# Calculated ionisation energy, band gap and electron affinity of films that contain arsenic

For 11 films that contain arsenic, the ionisation energy, band gap and electron affinity were calculated with PBE0@PBE using GPAW. The results are tabulated below. The crystal structures had been relaxed with LDA before these calculations.

| crystal | crystal structure | film | ionisation energy (eV) | band gap (eV) | electron affinity (eV) |
|---|---|---|---|---|---|
| LiBeAs(001) | P4/nmm | 6.1 Å | 3.940 | 2.57 | 1.371 |
| Ga3AlAs4(010) | Cm | 9.9 Å | 5.913 | 2.56 | 3.353 |
| Al2InAs3(100) | I-4m2 | 8.2 Å | 5.899 | 2.35 | 3.550 |
| AlGaSbAs(11-20) | R3m | 8.3 Å | 5.535 | 1.99 | 3.543 |
| Al3GaSbAs3(010) | Cm | 10.2 Å | 5.784 | 1.84 | 3.942 |
| In2SbAs(110) | – | 9 Å, As at the surface | 5.353 | 1.79 | 3.563 |
| B3SbAsP(11-20) | P3m1 | 6.8 Å | 5.696 | 1.60 | 4.098 |
| ZnGeAs2(110) | I-42d | 7.9 Å | 5.620 | 1.59 | 4.029 |
| In5Sb3As2(110) | – | 11 Å, As at the surface | 5.253 | 1.59 | 3.663 |
| Ga2InAs3(100) | Imm2 | 6.1 Å | 5.666 | 1.51 | 4.153 |
| Al3Sb2As(010) | Imm2 | 6.3 Å | 5.816 | 1.27 | 4.545 |

- Of all entries, Al3Sb2As(010) gave the largest electron affinity (4.545 eV) and LiBeAs(001) the smallest (1.371 eV).
- In general, the electron affinity was smaller where the band gap was larger.
- An exception appeared between B3SbAsP(11-20) and In5Sb3As2(110). The band gap was 1.60 eV for B3SbAsP(11-20) and 1.59 eV for In5Sb3As2(110), but the electron affinity was 4.098 eV and 3.663 eV, so the electron affinity of B3SbAsP(11-20) was larger.
- The band gap hardly differed between LiBeAs(001) (2.57 eV) and Ga3AlAs4(010) (2.56 eV), while the electron affinity did: 1.371 eV against 3.353 eV.